Crystals that contain bismuth and their densities of states near the Fermi level

The numbers below are calculated, not measured. They give densities of states near the Fermi level for 19 crystals that contain bismuth, from PBE runs in Elk. I didn't relax the structures with the method used here. They had been relaxed with PBEsol beforehand. I didn't calculate the mean atomic mass. It's taken from the formula of each crystal.

```
crystal,structure,mean atomic mass (u),DOS within 0.2 eV of the Fermi level (states/eV per atom)
InBi,R-3m,162,0.563
BiTe,rock salt,168,0.764
Ga2BiAs,R3m,106,0.108
CoBiS3,P4mm,73,0.790
ZrRuBi,P-62m,134,0.671
InNi2AuBi,P3m1,128,0.379
KBiO3,cubic perovskite,59,0.368
GaInBi2,P3m1,151,0.087
InBi,P4/nmm,162,0.266
TlBi,R-3m,207,0.597
InBi,CsCl type,162,0.587
CuBi,rock salt,136,0.454
Zn3BiP,Pmm2,87,0.243
TlBi,CsCl type,207,0.595
GaTlBi2,P4/mmm,173,0.450
LaBi,rock salt,174,0.149
InNi2AgBi,P3m1,110,0.357
GaPt2Bi,Pmmn,167,0.402
Re3Bi2S3,P-62m,134,0.860
```

- Of all these crystals, Re3Bi2S3 has the highest density of states near the Fermi level and GaInBi2 the lowest. The values are 0.860 states/eV per atom and 0.087 states/eV per atom.
- Density of states near the Fermi level and mean atomic mass don't seem related here. Neither one tells you much about the other.
- I split the table. The 4 crystals that contain gallium average 0.262 states/eV per atom in density of states near the Fermi level. The remaining ones average 0.510 states/eV per atom.